Listed here are 10 point defects in crystals that contain oxygen with their change in volume per atom and density of states near the Fermi level. The values were calculated with PBEsol, using the unnamed plane-wave code.

| crystal | crystal structure | defect | change in volume (%) | DOS within 0.4 eV of the Fermi level (states/eV per atom) |
|---|---|---|---|---|
| CdO | rock salt | Bi-doped, cell of 32 atoms | 2.518 | 0.0 |
| Bi2TeO2 | I4/mmm | 5.56% Sb | -0.267 | 0.1 |
| BaBiO3 | C2/m | K-doped, cell of 30 atoms | -1.612 | 0.1 |
| CaCuO2 | P4/mmm | Te-doped, cell of 32 atoms | 3.847 | 0.1 |
| ReO3 | P6_322 | Ta-doped, +1.5% biaxial strain in the (0001) plane, cell of 24 atoms | 1.385 | 0.3 |
| CoPtO2 | R-3m | In-doped, cell of 28 atoms | 4.269 | 0.3 |
| SrYCoO4 | I4mm | Ca-doped, cell of 35 atoms | -0.942 | 0.3 |
| Sr2RuSnO6 | I4/m | Al-doped, cell of 40 atoms | -2.633 | 0.3 |
| VMnO4 | Cmmm | 12.5% Ti | 0.564 | 0.4 |
| NbVO4 | I4_1md | 16.7% W | -0.196 | 0.4 |

The density of states near the Fermi level and the change in volume per atom show no clear relation in this table.